Here are surface energy, work function and mean nearest-neighbour distance of 8 films with (100) faces. Every number comes from an r2SCAN calculation in GPAW.

| crystal | crystal structure | film | surface energy (J/m²) | work function (eV) | mean nearest-neighbour distance (Å) |
|---|---|---|---|---|---|
| NaAlGe(100) | P4/nmm | 6.2 Å | 0.7 | 3.74 | 2.7350 |
| HfVSi(100) | P4/nmm | 7.2 Å | 2.7 | 4.16 | 2.5633 |
| GaSb(100) | I-4m2 | 13.6 Å | 0.4 | 4.40 | 2.8029 |
| Cu2Pt(100) | I4/mmm | 6.9 Å | 1.9 | 4.53 | 2.4823 |
| TaAs(100) | I4_1md | 5.2 Å | 2.5 | 4.72 | 2.5667 |
| TaTe4(100) | P4/mcc | 13.3 Å | 0.1 | 4.88 | 2.8810 |
| NbAs2(100) | C2/m | 12.2 Å | 1.6 | 4.90 | 2.6198 |
| RuB2(100) | Pmmn | 4.3 Å | 2.8 | 4.90 | 1.8616 |

The surface energy of RuB2(100) is the highest in the set (2.8 J/m²), and that of TaTe4(100) is the lowest (0.1 J/m²). In most cases, the crystal with the higher surface energy has the smaller mean nearest-neighbour distance. HfVSi(100) and Cu2Pt(100) do not fit the tendency. The surface energy of HfVSi(100) is higher (2.7 J/m² against 1.9 J/m²), while its mean nearest-neighbour distance is larger (2.5633 Å against 2.4823 Å).